Band gap, effective hole mass and effective electron mass for a set of crystals that contain magnesium

The table below lists the band gap, effective hole mass and effective electron mass of 7 crystals that contain magnesium, all of which were calculated with rev-vdW-DF2 in VASP. All calculations start from structures that had previously been relaxed with PBEsol. These results leave open whether every one of the crystals can be produced, since some of them exist only as calculated structures.

```
crystal,structure,band gap (eV),hole mass (mₑ),electron mass (mₑ)
Mg3CdTe4,Pm,1.8,0.41,0.152
MgGa2TeSe3,P1,1.6,0.34,0.166
MgGa2Te4,I-4,1.3,0.28,0.388
MgGa2Se4,I-4,1.9,0.38,0.170
Mg2ZnCdTe4,Pm,1.5,0.36,0.134
MgGa2Te2Se2,C2,1.4,0.27,0.167
MgZn2CdTe4,Pm,1.0,0.27,0.096
```

There is a general tendency for the band gap to be larger where the effective hole mass is larger, even if not every crystal follows it. Against this trend, Mg3CdTe4 combines a larger effective hole mass than MgGa2Se4 (0.41 mₑ versus 0.38 mₑ) with a band gap that is smaller (1.8 eV versus 1.9 eV). The band gap ranges from 1.0 eV for MgZn2CdTe4 up to 1.9 eV for MgGa2Se4.